Crystals of three elements: elastic constant C33 and minimum optical phonon frequency

The elastic constant C33 and minimum optical phonon frequency below were calculated for 20 crystals of three elements with r2SCAN, using the unnamed code.

| crystal | structure | C33 (GPa) | min. optical phonon at Γ (cm⁻¹) |
|---|---|---|---|
| ZnGeN2 | R3m | 327.9 | 125.3 |
| In6AsN5 | P31m | 206.4 | 73.5 |
| Hf2PC | P-3m1 | 343.4 | 126.2 |
| CuAgRu | P3m1 | 264.9 | 76.3 |
| NbCu2Ir | P4/mmm | 215.0 | 121.6 |
| Cd2HgS3 | P3m1 | 92.5 | 25.5 |
| PtRhMo2 | P4mm | 405.2 | 74.3 |
| Hg5Se2S3 | I-4m2 | 63.7 | 11.6 |
| LiCuS | P4_2/mmc | 114.9 | 48.8 |
| Mn4Co3Pd | P4/mmm | 266.9 | 99.3 |
| Zn2TeSe | R3m | 106.5 | 48.7 |
| CoRuMo2 | P4/mmm | 426.8 | 140.1 |
| Al5RhMo2 | P4/mmm | 254.2 | 99.8 |
| Ta2IrW | P4/mmm | 442.8 | 109.8 |
| Zr3CN2 | I4/mmm | 508.1 | 175.8 |
| CuInS2 | I-42d | 96.0 | 72.0 |
| Ta2Al5Rh | P4/mmm | 245.5 | 85.3 |
| Ta2RuW | P4/mmm | 459.2 | 99.7 |
| AlCuAg2 | I-4m2 | 156.9 | 104.6 |
| AlInAs2 | P-4m2 | 97.0 | 77.2 |

Crystals with a higher elastic constant C33 mostly have a higher minimum optical phonon frequency as well. PtRhMo2 and NbCu2Ir break the pattern. The elastic constant C33 of PtRhMo2 is higher (405.2 GPa against 215.0 GPa), but its minimum optical phonon frequency is lower (74.3 cm⁻¹ against 121.6 cm⁻¹). A further exception is CuAgRu against AlCuAg2: its elastic constant C33 is higher (264.9 GPa against 156.9 GPa), but its minimum optical phonon frequency is lower (76.3 cm⁻¹ against 104.6 cm⁻¹). Minimum optical phonon frequency ranges from 11.6 cm⁻¹ for Hg5Se2S3 to 175.8 cm⁻¹ for Zr3CN2.